**Calculated maximum atomic spin moment and density of states near the Fermi level of point defects in crystals that contain cobalt**

Using VASP with PBEsol, we computed the maximum atomic spin moment and density of states near the Fermi level of 14 point defects in crystals that contain cobalt, and the table reports the results.

| crystal | crystal structure | defect | max. spin moment of an atom (μB) | DOS within 0.4 eV of the Fermi level (states/eV per atom) |
|---|---|---|---|---|
| FeCo5 | P-6m2 | 2.22% Ni | 2.15 | 1.198 |
| Co3Si2 | P-6m2 | Si vacancy (8-fold site), cell of 29 atoms | 0.71 | 1.148 |
| Fe2CoNi2 | I4/mmm | Ga-doped, cell of 25 atoms | 2.44 | 1.102 |
| Fe8Co5Ni3 | Cmmm | Ga-doped, cell of 32 atoms | 2.43 | 1.098 |
| TaCo3 | Cu3Au type | Ta vacancy, cell of 31 atoms | 1.04 | 1.083 |
| Co23B6 | Fm-3m | B-on-Co antisite (next to 3 B), cell of 29 atoms | 1.93 | 1.080 |
| FeCoPt2 | Cmmm | 12.5% Ni | 2.97 | 1.019 |
| Fe7Co4Ni3 | P4/mmm | 14.3% Cu | 2.75 | 0.935 |
| Fe5Co4Pt | P4/mmm | 25% Ni | 2.80 | 0.920 |
| CoS2 | Pa-3 | P-doped, cell of 24 atoms | 0.71 | 0.579 |
| HfCoNiSi2 | C2/m | Zn-doped, cell of 30 atoms | 0.11 | 0.564 |
| AlFeCo2 | Heusler | Fe-on-Al antisite, cell of 32 atoms | 2.74 | 0.471 |
| MnCo2Ge | Heusler | Ni-doped, cell of 32 atoms | 3.08 | 0.449 |
| Al2CoCu | P4/mmm | Al-on-Cu antisite, cell of 32 atoms | 0.32 | 0.409 |

The values of the density of states near the Fermi level span a range between the Al-on-Cu antisite in Al2CoCu, at 0.409 states/eV per atom, and FeCo5 with 2.22% Ni, at 1.198 states/eV per atom. No systematic connection between the maximum atomic spin moment and the density of states near the Fermi level is apparent in these results. With almost equal maximum atomic spin moments (2.75 μB for Fe7Co4Ni3 with 14.3% Cu, 2.74 μB for the Fe-on-Al antisite in AlFeCo2), the two crystals still differ distinctly in density of states near the Fermi level: 0.935 states/eV per atom against 0.471 states/eV per atom.